## Crystals that contain barium: effective hole mass, maximum zone-centre phonon frequency without LO shift, formation energy and band gap

We calculated effective hole mass, maximum zone-centre phonon frequency without LO shift, formation energy and band gap for 14 crystals that contain barium with PBE, running CP2K. The values follow.

```
crystal	hole mass (mₑ)	max. phonon at Γ, no LO shift (cm⁻¹)	formation energy (eV/atom)	band gap (eV)
BaPbO2 (P4/mmm)	0.18	274.2	-1.74	0.7
BaCd2AsP (P4mm)	0.34	268.9	-0.54	0.4
BaTiS3 (R3m)	0.53	333.8	-1.63	0.4
Ba3Sc2S6 (I4/mmm)	0.62	403.2	-2.10	1.2
BaTi3Pb2O9 (Cmmm)	0.63	706.1	-2.56	1.6
BaSrSO (R3m)	0.64	300.9	-2.28	2.4
BaCaO2 (P-6m2)	0.85	454.7	-2.54	2.5
BaHfS3 (P3m1)	0.86	358.9	-1.62	1.5
BaCa2Ti3O9 (Cmmm)	1.16	798.9	-3.09	1.7
Ba2HfPbO6 (Fm-3m)	1.28	709.5	-2.55	1.7
BaTiO3 (R3m)	1.55	555.7	-3.09	2.6
Ba2IN (R-3m)	1.70	318.5	-1.09	1.1
Ba2SeI2 (Ibam)	1.82	162.7	-1.94	2.5
Ba2SI2 (Ibam)	2.49	257.5	-2.00	2.8
```

Maximum zone-centre phonon frequency without LO shift and formation energy tend to move in opposite directions in this table. BaHfS3 and Ba2SI2 go against this tendency. The maximum zone-centre phonon frequency without LO shift of BaHfS3 is 358.9 cm⁻¹ and that of Ba2SI2 is 257.5 cm⁻¹, but the formation energy of BaHfS3, -1.62 eV/atom, is higher than that of Ba2SI2, -2.00 eV/atom. Split by whether they contain titanium, the crystals give mean maximum zone-centre phonon frequencies without LO shift of 598.6 cm⁻¹ for the 4 that do and 350.9 cm⁻¹ for the others. The maximum zone-centre phonon frequency without LO shift is highest for BaCa2Ti3O9 and lowest for Ba2SeI2. With maximum zone-centre phonon frequency without LO shift 274.2 cm⁻¹ for BaPbO2 and 268.9 cm⁻¹ for BaCd2AsP, the two are close, yet their formation energies differ clearly: -1.74 eV/atom against -0.54 eV/atom.